Crystals that contain zirconium: shear moduli

Below are shear moduli of 15 crystals that contain zirconium, calculated with PBE+D3(BJ) using VASP 6.6.1. The mean atomic mass needs no calculation, just the formula.

```
crystal	shear modulus (GPa)	mean atomic mass (u)
ZrHfSn2Se4S4 (C2/m)	19.28	79
ZrSnS4 (P-3m1)	25.35	56
ZrHfSe3S (Pm)	26.74	90
Zr2HfSe5S (Cm)	26.75	88
Zr3HfSe6S2 (Pm)	26.78	83
ZrSe2 (Pa-3)	26.83	83
Zr2Se3S (P3m1)	27.00	75
ZrHf2Se2S4 (C2/m)	27.02	82
ZrHfSe4 (P2/m)	27.10	98
ZrHf2S6 (C2/m)	28.62	71
ZrNCl (Pmmn)	31.18	47
ZrTiN2Cl2 (Pmm2)	32.54	40
ZrO2 (CdI2 type)	38.39	41
ZrSiTe (P4/nmm)	60.60	82
ZrGeTe (P4/nmm)	64.99	97
```

I see no consistent link between the shear modulus and the mean atomic mass in these data. The shear modulus averages 25.94 GPa over the 8 crystals that contain selenium and 40.24 GPa over the rest.